## Calculated density, effective hole mass and minimum direct gap of crystals of 5 elements

For 6 crystals of 5 elements, the table gives the density, effective hole mass and minimum direct gap, all calculated in the unnamed code at the HSE06+D3(BJ) level.

| crystal | structure | density (g/cm³) | hole mass (mₑ) | minimum direct gap (eV) |
|---|---|---|---|---|
| HgH4C3NCl2 | P-1 | 3.5 | 1.4 | 4.18 |
| ZnH10C10N2F4 | P2_1/c | 1.9 | 4.3 | 3.90 |
| PH2SeC8F3 | P-1 | 2.3 | 2.2 | 2.17 |
| HC5SIO | P2_1/c | 2.7 | 1.3 | 1.79 |
| H3C8NOF2 | P2_1/c | 1.8 | 7.0 | 1.69 |
| H3Se2C4NO | P-1 | 2.8 | 0.5 | 1.39 |

The largest effective hole mass in the table belongs to H3C8NOF2, at 7.0 mₑ, and the smallest effective hole mass belongs to H3Se2C4NO, at 0.5 mₑ. On the whole, a higher density goes along with a smaller effective hole mass in this table. HgH4C3NCl2 doesn't follow this tendency: its density is higher than that of HC5SIO (3.5 g/cm³ against 2.7 g/cm³), yet its effective hole mass is larger (1.4 mₑ against 1.3 mₑ).